Basal-plane lattice thermal conductivity at 300 K and volume per atom of crystals of space group P3m1

We calculated the basal-plane lattice thermal conductivity at 300 K and volume per atom of 6 crystals of space group P3m1. The method was PET-MAD-S 1.6+D3(BJ). The calculations ran in UPET 0.3.1. The column with the mean atomic mass needs no calculation. The formula determines it.

```
crystal  basal-plane lattice thermal conductivity at 300 K (W/(m K))  mean atomic mass (u)  volume per atom (Å³)
MgCdSe2                                                            8                    74                 27.08
MgZnSe2                                                           16                    62                 24.11
MgCdS2                                                            14                    50                 23.64
Al6As5P                                                           71                    47                 22.21
Ga6As5P                                                           33                    69                 22.02
GaAlP2                                                            64                    40                 20.14
```

The volume per atom ranges from 20.14 Å³ for GaAlP2 to 27.08 Å³ for MgCdSe2. The volume per atom and the basal-plane lattice thermal conductivity at 300 K tend to move in opposite directions. There may be exceptions. The tendency does not hold for MgZnSe2 and MgCdS2. The volume per atom of MgZnSe2 is 24.11 Å³, that of MgCdS2 is 23.64 Å³. The basal-plane lattice thermal conductivity at 300 K of MgZnSe2 is 16 W/(m K), that of MgCdS2 is 14 W/(m K), so it is higher for MgZnSe2. Take the 3 crystals that contain phosphorus. Their volumes per atom average 21.46 Å³. The remaining crystals average 24.94 Å³.